### Calculated minimum direct gap and electron affinity for films with (100) faces that contain oxygen

Here I have collected minimum direct gap and electron affinity for 6 films with (100) faces that contain oxygen. All values were calculated with PBE0@PBE, using GPAW. The crystal structures had been relaxed with PBEsol before these calculations.

```
crystal        crystal structure   film  minimum direct gap (eV)  electron affinity (eV)
ZrO2(100)               P4_2/nmc  3.6 Å                     6.23                     1.5
SiGeO4(100)              P-42_1m  6.5 Å                     5.70                     4.6
HfMoO5(100)               Pmn2_1  5.7 Å                     4.97                     3.6
SrCaO4(100)                 I422  7.3 Å                     4.65                     0.7
Hf3SiO8(100)                Cmmm  9.9 Å                     4.46                     3.6
Zr4HfO10(100)               I4/m  8.0 Å                     3.13                     2.5
```

The minimum direct gap is largest for ZrO2(100), with 6.23 eV, and smallest for Zr4HfO10(100), with 3.13 eV. Minimum direct gap and electron affinity do not appear to be connected in any clear way here. The 3 crystals that contain hafnium have a mean minimum direct gap of 4.19 eV, the others one of 5.53 eV.